Calculated maximum zone-centre phonon frequency without LO shift and mean nearest-neighbour distance of crystals that contain oxygen

This table gives calculated values of the maximum zone-centre phonon frequency without LO shift and mean nearest-neighbour distance for 7 crystals that contain oxygen. The calculations were carried out with PW91 in SIESTA 5.4.2.

| crystal | max. phonon at Γ, no LO shift (cm⁻¹) | mean nearest-neighbour distance (Å) |
|---|---|---|
| LaYO3 (P3m1) | 489 | 2.34 |
| MgZnIn4O8 (F-43m) | 568 | 2.11 |
| ScInO3 (P6_3/mmc) | 627 | 2.10 |
| ZrHfO4 (Cmmm) | 765 | 2.10 |
| Re2MoO9 (Cmmm) | 816 | 1.88 |
| TaSbO5 (I4mm) | 958 | 1.91 |
| WMoO6 (Fm-3m) | 1022 | 1.91 |

The mean nearest-neighbour distance and the maximum zone-centre phonon frequency without LO shift tend to move in opposite directions: most crystals with a larger mean nearest-neighbour distance have a lower maximum zone-centre phonon frequency without LO shift. Not every pair follows this rule. With 1.91 Å against 1.88 Å, WMoO6 has a larger mean nearest-neighbour distance than Re2MoO9, but its maximum zone-centre phonon frequency without LO shift is higher: 1022 cm⁻¹ compared with 816 cm⁻¹.